## A table of maximum shift of a host atom and outward shift of the neighbours for point defects in crystals that contain phosphorus

The table below lists the maximum shift of a host atom and outward shift of the neighbours of 10 point defects in crystals that contain phosphorus, all calculated with PBEsol in VASP 6.6.1.

```
crystal     crystal structure                                                                         defect  max. shift of a host atom (Å)  mean outward shift of neighbours (Å)
GaIn2As2P                Imm2                                             As-on-P antisite, cell of 30 atoms                           0.08                                  0.07
Cs3P2Cl9                P-3m1                                     Cs vacancy (site 2 of 2), cell of 27 atoms                           0.16                                 −0.04
Al4SbAs2P                  Pm                                             P-on-Sb antisite, cell of 32 atoms                           0.21                                 −0.21
AlGa4InP6                P3m1                               Al-on-P antisite (site 2 of 6), cell of 36 atoms                           0.24                                  0.07
ZrP                 rock salt                                                   Zr vacancy, cell of 31 atoms                           0.08                                 −0.08
In4SbAsP2               P-4m2  Sb-on-As antisite, −0.75% biaxial strain in the (001) plane, cell of 32 atoms                           0.12                                  0.12
NbP                    I4_1md                                                   Nb vacancy, cell of 35 atoms                           0.08                                 −0.04
AlGa2P3                  P3m1                                     Al vacancy (site 2 of 2), cell of 35 atoms                           0.21                                 −0.21
AlGaInP3                 P3m1                                            In-on-Al antisite, cell of 24 atoms                           0.16                                  0.12
In6SbAs2P3                 Cm                               P-on-As antisite (site 2 of 2), cell of 24 atoms                           0.07                                 −0.06
```

Within this set, the outward shift of the neighbours and the maximum shift of a host atom do not follow each other in any clear way.